Calculated values (PBEsol, VASP 6.6.1) of the minimum direct gap, density and effective hole mass are listed for 9 crystals of space group P3m1.

```
crystal	minimum direct gap (eV)	density (g/cm³)	hole mass (mₑ)
Cd4Te3Se	0.3	5.79	0.13
CdSnPbS3	0.4	6.43	0.44
Mg6TeSeS4	1.1	2.69	0.45
LaScSe3	1.5	5.48	0.49
Mg4Te3Se	1.9	3.69	0.50
ZnPb3Se2S2	1.4	6.20	0.56
Li3Ag3I5Br	1.5	5.71	0.69
La2AsN	1.2	5.38	0.83
ZrHfSnPb3O9	3.0	9.04	0.91
```

The largest minimum direct gap belongs to ZrHfSnPb3O9, at 3.0 eV. The smallest belongs to Cd4Te3Se, at 0.3 eV. Crystals with a larger minimum direct gap mostly have a larger effective hole mass as well. An exception: the minimum direct gap of Mg4Te3Se is larger than that of La2AsN (1.9 eV against 1.2 eV), but its effective hole mass is smaller (0.50 mₑ against 0.83 mₑ).